We ran PBE calculations in VASP 6.6.1 on 14 films with (010) faces and collected their work function and density of states near the Fermi level in the table below. Before these calculations, all structures had been relaxed with PBEsol.

<table>
<tr><th>crystal</th><th>crystal structure</th><th>film</th><th>work function (eV)</th><th>DOS within 0.2 eV of the Fermi level (states/eV per atom)</th></tr>
<tr><td>BaSr(010)</td><td>–</td><td>13 Å, Ba at the surface</td><td>2.55</td><td>1.2</td></tr>
<tr><td>HfTi2CN2(010)</td><td>Imm2</td><td>8.7 Å</td><td>2.97</td><td>0.3</td></tr>
<tr><td>Ti2SiGe(010)</td><td>P-6m2</td><td>7.0 Å</td><td>3.42</td><td>1.1</td></tr>
<tr><td>TiTaNbC3(010)</td><td>Imm2</td><td>4.4 Å</td><td>3.44</td><td>0.4</td></tr>
<tr><td>HfTi3N2(010)</td><td>Amm2</td><td>7.0 Å</td><td>3.57</td><td>0.8</td></tr>
<tr><td>TiB(010)</td><td>Pnma</td><td>4.6 Å</td><td>3.79</td><td>0.9</td></tr>
<tr><td>ZrGe2(010)</td><td>Cmcm</td><td>22.3 Å</td><td>4.16</td><td>0.3</td></tr>
<tr><td>Pd2SiGe(010)</td><td>Pmc2_1</td><td>18.5 Å</td><td>4.27</td><td>0.4</td></tr>
<tr><td>TiSi2(010)</td><td>Fddd</td><td>4.1 Å</td><td>4.40</td><td>0.8</td></tr>
<tr><td>CuAg2Sn(010)</td><td>P2_1/m</td><td>9.1 Å</td><td>4.41</td><td>0.3</td></tr>
<tr><td>TaW3Si8(010)</td><td>Cmmm</td><td>3.9 Å</td><td>4.45</td><td>1.0</td></tr>
<tr><td>TiMoSi2(010)</td><td>P2_1/m</td><td>8.0 Å</td><td>4.50</td><td>0.8</td></tr>
<tr><td>TaNb(010)</td><td>Cmmm</td><td>7.0 Å</td><td>4.70</td><td>1.3</td></tr>
<tr><td>NbWO4(010)</td><td>Cmmm</td><td>7.0 Å</td><td>5.24</td><td>0.5</td></tr>
</table>

Knowing the density of states near the Fermi level of a crystal here does not tell you much about its work function. No crystal in the table has a work function above that of NbWO4(010) (5.24 eV) or below that of BaSr(010) (2.55 eV).